# Table of formation energy, Poisson's ratio and volume per atom for crystals that contain indium

For 9 crystals that contain indium, the formation energy, Poisson's ratio and volume per atom were calculated with PET-OMat-S+D3(BJ). The program used was UPET 0.3.1. The table below shows the results.

```
crystal             formation energy (eV/atom)  Poisson's ratio  volume per atom (Å³)
Ga3In3Te2Se4 (Cm)                      -0.4298           0.2611                28.784
GaIn3TeSeS2 (P3m1)                     -0.4903           0.2683                27.961
In6Se5S (Cm)                           -0.5074           0.2719                28.803
AlGaInP3 (Cm)                          -0.3695           0.2757                21.868
In4TeSe2S (Pm)                         -0.4547           0.2818                30.265
In3As2P (P6_3mc)                       -0.1632           0.2959                27.560
In2B3PN4 (Imm2)                        -0.1013           0.2994                10.370
In6Te3Se2S (Cm)                        -0.3797           0.2999                31.771
LiInTe2 (R3m)                          -0.5357           0.3347                31.674
```

When the crystals are compared by volume per atom, those with a larger volume per atom mostly have a lower formation energy. The tendency does not hold for In6Te3Se2S and GaIn3TeSeS2. For In6Te3Se2S, the volume per atom is 31.771 Å³ and the formation energy is -0.3797 eV/atom. For GaIn3TeSeS2, they are 27.961 Å³ and -0.4903 eV/atom. So In6Te3Se2S has the larger volume per atom but the higher formation energy.

Compare GaIn3TeSeS2 and In3As2P. Their volumes per atom are close, 27.961 Å³ against 27.560 Å³. Their formation energies are not: -0.4903 eV/atom against -0.1632 eV/atom. If we take the 3 crystals that contain phosphorus, their average formation energy is -0.2113 eV/atom. The remaining crystals average -0.4663 eV/atom. The formation energy is highest for In2B3PN4, at -0.1013 eV/atom, and lowest for LiInTe2, at -0.5357 eV/atom.